# Mean nearest-neighbour distance and surface energy for a set of films with (10-10) faces

Below, 13 films with (10-10) faces are listed together with their mean nearest-neighbour distance and surface energy. All values were obtained from calculations with PET-MAD-S 1.6 in UPET.

| crystal | crystal structure | film | mean nearest-neighbour distance (Å) | surface energy (J/m²) |
|---|---|---|---|---|
| InSb(10-10) | wurtzite | 12.1 Å | 2.80 | 0.4 |
| MgTe(10-10) | wurtzite | 15.8 Å | 2.76 | 0.3 |
| Ti3Be2Ga(10-10) | P-3m1 | 14.6 Å | 2.50 | 2.2 |
| Al3CoNi2(10-10) | P-3m1 | 10.5 Å | 2.40 | 2.2 |
| TiPdGe(10-10) | P-62m | 3.8 Å | 2.55 | 1.8 |
| Al5InN6(10-10) | P31m | 4.8 Å | 1.83 | 2.4 |
| HfAl2(10-10) | P6_3/mmc | 13.5 Å | 2.72 | 1.9 |
| Cd3Hg3TeSe2S3(10-10) | P31m | 19.3 Å | 2.57 | 0.2 |
| NbVC2(10-10) | R-3m | 3.5 Å | 2.01 | 2.8 |
| BN(10-10) | wurtzite | 11.0 Å | 1.51 | 2.2 |
| CuAuSb2(10-10) | P-3m1 | 7.5 Å | 2.63 | 0.3 |
| CuAu2Sn3(10-10) | P-3m1 | 3.7 Å | 2.66 | 0.6 |
| LaInPt(10-10) | P-62m | 20.2 Å | 2.91 | 1.2 |

With 2.91 Å, the mean nearest-neighbour distance of LaInPt(10-10) is the largest in the table. That of BN(10-10), 1.51 Å, is the smallest. Crystals with a higher surface energy tend to have a smaller mean nearest-neighbour distance. One departure is seen for LaInPt(10-10), whose surface energy of 1.2 J/m² is higher than the 0.2 J/m² of Cd3Hg3TeSe2S3(10-10), while its mean nearest-neighbour distance of 2.91 Å is larger than the 2.57 Å of Cd3Hg3TeSe2S3(10-10).